### Crystals that contain oxygen: minimum optical phonon frequency, maximum zone-centre phonon frequency without LO shift and volume per atom

The minimum optical phonon frequency, maximum zone-centre phonon frequency without LO shift and volume per atom given here for 15 crystals that contain oxygen are computed values. They come from rigid-ion Morse calculations carried out with LAMMPS. The column for mean atomic mass needs no calculation. The formula of each crystal determines it.

```
crystal,structure,min. optical phonon at Γ (cm⁻¹),"max. phonon at Γ, no LO shift (cm⁻¹)",volume per atom (Å³),mean atomic mass (u)
SrMgO2,Cmcm,-57.0,696.8,14.177,36.0
Ca2ZrSnO6,Pmm2,61.2,967.8,13.646,38.6
SrCaZr2O6,Imm2,72.2,927.8,13.631,40.6
LiZr2AlO6,P4/mmm,-280.2,997.8,13.518,31.2
Mg2ZrSnO6,Fm-3m,-245.1,1008.0,13.349,35.5
BaCaSn2O6,I-42m,-52.2,842.4,13.346,51.1
BaSc2ZrO6,R32,-232.1,850.5,13.184,41.4
SrSc2ZrO6,R32,-236.9,843.2,12.764,36.5
BaZrAl2O6,R32,-228.5,865.8,10.925,37.9
Zr3Ti2O10,I4/mmm,-131.0,895.0,10.650,35.3
Zr4GeO10,Immm,-147.7,911.8,10.648,39.8
ScAlO3,R32,212.1,836.7,10.099,24.0
ZrSiGe2O8,Cmm2,74.9,1002.2,9.955,32.7
MgTiAl2O6,P4/mmm,-247.2,871.7,9.808,22.2
Li6MgO4,P6_3mc,-95.3,774.4,9.126,11.8
```

The maximum zone-centre phonon frequency without LO shift of Mg2ZrSnO6 is the highest in this set, at 1008.0 cm⁻¹. At the other end, SrMgO2 has a maximum zone-centre phonon frequency without LO shift of 696.8 cm⁻¹. No clear trend links the maximum zone-centre phonon frequency without LO shift to the minimum optical phonon frequency here. In the table of phonon frequencies, imaginary frequencies are listed as negative numbers. Where such a value appears, the structure is not stable as given. Some of these crystals exist only on paper. Calculations of this kind do not show whether all of them can be made.